# Linear thermal expansion coefficient at 300 K, Debye temperature and minimum direct gap for a set of crystals that contain chlorine

Below are the linear thermal expansion coefficient at 300 K, Debye temperature and minimum direct gap of 8 crystals that contain chlorine. The values come from PBEsol calculations done in Quantum ESPRESSO, not from measurement.

```
crystal,structure,linear thermal expansion at 300 K (×10⁻⁶/K),elastic Debye temperature (K),minimum direct gap (eV)
Rb2BrCl,P4/mmm,39.9,153,4.33
CsCl,CsCl type,49.9,166,5.23
RbCl,CsCl type,51.0,197,5.04
CdCl2,Pnnm,21.7,208,2.69
PbClF,P4/nmm,28.7,210,3.35
BaSrCl4,P4/mmm,22.7,215,5.08
AlCl3,R-3c,19.0,424,3.34
Ca2NCl,R-3m,15.7,474,2.25
```

The largest minimum direct gap belongs to CsCl, at 5.23 eV. The smallest belongs to Ca2NCl, at 2.25 eV. In most cases, the crystal with the larger linear thermal expansion coefficient at 300 K also has the larger minimum direct gap. Against the tendency, the minimum direct gap of Rb2BrCl is smaller than that of BaSrCl4 (4.33 eV against 5.08 eV), even though Rb2BrCl has the larger linear thermal expansion coefficient at 300 K (39.9 ×10⁻⁶/K against 22.7 ×10⁻⁶/K).